# Density of states near the Fermi level and Fermi velocity for a set of crystals that contain lithium

For 17 crystals that contain lithium, the density of states near the Fermi level and Fermi velocity were calculated with PBE, using GPAW. The values are collected below. Mean atomic masses are given for comparison. They follow from the formula and are not an output of the calculations.

| crystal | DOS within 0.2 eV of the Fermi level (states/eV per atom) | mean Fermi velocity (×10⁵ m/s) | mean atomic mass (u) |
|---|---|---|---|
| Ca2LiMg (Heusler) | 1.10 | 4.431 | 27.85 |
| CaLiAlAg (F-43m) | 0.57 | 4.705 | 45.47 |
| LiGa2Ru (Heusler) | 0.44 | 6.914 | 61.86 |
| LiGa2Rh (Heusler) | 0.41 | 7.876 | 62.32 |
| Li3Zn (I4/mmm) | 0.40 | 8.176 | 21.55 |
| LiIn2Rh (Heusler) | 0.38 | 8.763 | 84.87 |
| LiAl2Rh (Heusler) | 0.37 | 8.043 | 40.95 |
| Li2MgCd (Heusler) | 0.37 | 9.685 | 37.65 |
| LiPb (CsCl type) | 0.36 | 13.573 | 107.07 |
| LiCuSn2 (P-3m1) | 0.35 | 9.207 | 76.98 |
| LiAg (R-3m) | 0.33 | 10.124 | 57.41 |
| LiHg (CsCl type) | 0.31 | 11.677 | 103.77 |
| Li2PtSb (F-43m) | 0.31 | 8.121 | 82.68 |
| LiCd2 (P6/mmm) | 0.31 | 10.137 | 77.25 |
| LiAl2Ni (Heusler) | 0.25 | 9.251 | 29.90 |
| LiAg2Sn (Heusler) | 0.24 | 11.595 | 85.35 |
| LiZn3 (Fm-3m) | 0.23 | 13.079 | 50.77 |

The Fermi velocity is highest for LiPb (13.573 ×10⁵ m/s) and lowest for Ca2LiMg (4.431 ×10⁵ m/s). As a tendency, the crystals with the higher Fermi velocities are those with the lower densities of states near the Fermi level, with some exceptions. This does not hold for LiPb against LiAl2Ni. With 13.573 ×10⁵ m/s its Fermi velocity is higher than the 9.251 ×10⁵ m/s of LiAl2Ni, but its density of states near the Fermi level is higher: 0.36 states/eV per atom compared with 0.25 states/eV per atom.